## Table of effective electron mass, mean nearest-neighbour distance and effective hole mass for crystals of four elements

The following table contains calculated effective electron mass, mean nearest-neighbour distance and effective hole mass for 12 crystals of four elements. The calculations were done with PBE in VASP. I derived the mean atomic mass from the chemical formula, not from the calculations.

```
crystal	structure	electron mass (mₑ)	mean nearest-neighbour distance (Å)	hole mass (mₑ)	mean atomic mass (u)
Zn7HgSe4S4	Pm	0.110	2.4069	0.302	69
Zn4TeSeS2	P1	0.122	2.4139	0.261	67
Al12Sb2As9P	Pm	0.200	2.4771	0.237	53
CaMgCdS3	P-62m	0.260	2.5863	0.706	45
Zr2HfGeO8	P-4m2	0.356	2.0180	1.444	47
BaLiPdH3	P6_3/mmc	0.412	2.0397	0.475	42
CaGa2Si2O8	P-3c1	0.451	1.7202	2.843	28
Sc2Sb2Te3Se3	Pm	0.452	2.7975	0.685	95
Li4SnS3O	Cmc2_1	0.529	2.1552	0.997	29
Hf4Ni4SiGe3	P-43m	0.626	2.5185	0.535	100
La3BiCl4O4	I4mm	0.777	2.6177	2.204	69
LiTa2HO6	R3	1.524	1.7755	2.333	47
```

Sc2Sb2Te3Se3 has the largest mean nearest-neighbour distance in the table, at 2.7975 Å, while the smallest mean nearest-neighbour distance, 1.7202 Å, belongs to CaGa2Si2O8. There is a general tendency for the mean atomic mass to be higher when the mean nearest-neighbour distance is larger. For CaMgCdS3 and Zn7HgSe4S4, the trend is reversed: CaMgCdS3 has the larger mean nearest-neighbour distance of the two (2.5863 Å and 2.4069 Å), but the mean atomic mass of CaMgCdS3 (45 u) is lower than that of Zn7HgSe4S4 (69 u). I also find the tendency broken for Li4SnS3O and LiTa2HO6. Here Li4SnS3O has a mean nearest-neighbour distance of 2.1552 Å and LiTa2HO6 one of 1.7755 Å, so the mean nearest-neighbour distance of Li4SnS3O is larger, but the mean atomic mass of Li4SnS3O is lower, at 29 u against 47 u. Although their mean nearest-neighbour distances are almost equal, at 2.4771 Å for Al12Sb2As9P and 2.5185 Å for Hf4Ni4SiGe3, the mean atomic mass differs clearly: 53 u against 100 u.